For 16 crystals that contain arsenic, the table lists c-axis Drude plasma energy, Fermi velocity and basal-plane product of resistivity and mean free path as calculated at the r2SCAN level in the unnamed code.

```
crystal  structure  c-axis Drude plasma energy (eV)  mean Fermi velocity (×10⁵ m/s)  basal-plane product of resistivity and mean free path (×10⁻¹⁶ Ω m²)
Nb2AsP       P-6m2                             2.54                             3.4                                                                66.12
ZrAs           R3m                             1.38                             3.2                                                                46.48
NbAs     NiAs type                             2.36                             2.6                                                                24.87
ZrAs     NiAs type                             4.69                             4.6                                                                22.66
Sc2AsO        R-3m                             4.37                             4.6                                                                15.67
Al2AsP        R-3m                             4.68                             6.9                                                                15.19
Sc2AsS        R-3m                             5.11                             6.3                                                                14.45
AlWAsC        P3m1                             8.72                             6.4                                                                13.99
Sc2AsSe       R-3m                             4.11                             5.6                                                                13.93
Mo2AsP       P-6m2                             5.91                             5.9                                                                13.28
ZrHfAsC       P3m1                             2.56                             3.3                                                                11.89
HfTiAsC       P3m1                             2.24                             2.8                                                                10.22
SnAs          I4mm                             2.52                            14.0                                                                 9.43
Ti2AsC        R-3m                             1.67                             3.6                                                                 8.21
AsTe2    CdI2 type                            10.03                             9.9                                                                 7.76
TaAs2       I4/mmm                             8.17                             9.3                                                                 7.49
```

At the top end of Fermi velocity is SnAs with 14.0 ×10⁵ m/s. At the bottom end is NbAs with 2.6 ×10⁵ m/s. Crystals with a higher c-axis Drude plasma energy mostly have a higher Fermi velocity as well. ZrAs (NiAs type) goes against this. Its c-axis Drude plasma energy is higher than that of SnAs (4.69 eV against 2.52 eV), yet its Fermi velocity is lower (4.6 ×10⁵ m/s against 14.0 ×10⁵ m/s). I see the same kind of exception when comparing Mo2AsP with Al2AsP. The c-axis Drude plasma energy of Mo2AsP is higher, 5.91 eV against 4.68 eV, yet the Fermi velocity of Mo2AsP is lower, 5.9 ×10⁵ m/s against 6.9 ×10⁵ m/s for Al2AsP. I find no consistent direction in Fermi velocity as one element moves down its group: Sc2AsO 4.6 ×10⁵ m/s, Sc2AsS 6.3 ×10⁵ m/s, Sc2AsSe 5.6 ×10⁵ m/s.